This table summarizes minimum direct gaps of 9 crystals that contain niobium, as computed at the revPBE level with PySCF. All structures had previously been relaxed at the PBEsol level. The mean atomic mass is not a calculated result but follows from the formula.

```
crystal    structure  mean atomic mass (u)  minimum direct gap (eV)
KCaZrNbO6      F-43m                    36                    2.356
NbAlO4         P-4m2                    31                    2.200
ScNbO4         P-4m2                    34                    2.158
YNbO4          P-4m2                    41                    2.098
LaNbO4         P-4m2                    49                    2.076
LuNbO4         P-4m2                    55                    1.930
NbPb2BiO6       Pmm2                    81                    1.695
KCaNbPbO6      F-43m                    48                    1.605
Nb2Pd3Se8       Pbam                    87                    0.598
```

Crystals with a larger minimum direct gap tend to have a lower mean atomic mass. This does not hold for LuNbO4 and KCaNbPbO6: LuNbO4 has the larger minimum direct gap (1.930 eV against 1.605 eV), but its mean atomic mass is higher (55 u against 48 u). Down the group in the series ScNbO4 2.158 eV, YNbO4 2.098 eV, LaNbO4 2.076 eV, minimum direct gap falls at each step.